### Computed density and shear modulus for crystals of space group P-3m1

Listed here are the density and shear modulus of 9 crystals of space group P-3m1. Each value was computed with PET-OMAD-S in UPET 0.3.1.

\begin{tabular}{lrr}
\hline
crystal & density (g/cm³) & shear modulus (GPa) \\
\hline
WMoN2 & 12.93 & 207.65 \\
HfW2Mo3N6 & 12.54 & 198.32 \\
HfMoC2 & 10.76 & 151.46 \\
HfTiVN3 & 9.11 & 143.45 \\
AlRu3Si2 & 8.58 & 110.76 \\
BaSrO2 & 5.82 & 34.30 \\
SrCd2As2 & 6.13 & 28.50 \\
Al2SbAs & 5.09 & 27.84 \\
CuAu2Sn3 & 10.72 & 26.40 \\
\hline
\end{tabular}

- A higher shear modulus goes with a higher density in most cases here.
- One exception is BaSrO2 against CuAu2Sn3. BaSrO2 has the higher shear modulus (34.30 GPa against 26.40 GPa), but its density is lower: 5.82 g/cm³ against 10.72 g/cm³.
- Of these crystals, WMoN2 has the highest shear modulus, at 207.65 GPa. CuAu2Sn3 has the lowest shear modulus, at 26.40 GPa.
- Averaged over the 3 crystals that contain molybdenum, the shear modulus is 185.81 GPa. For the others it is 61.88 GPa.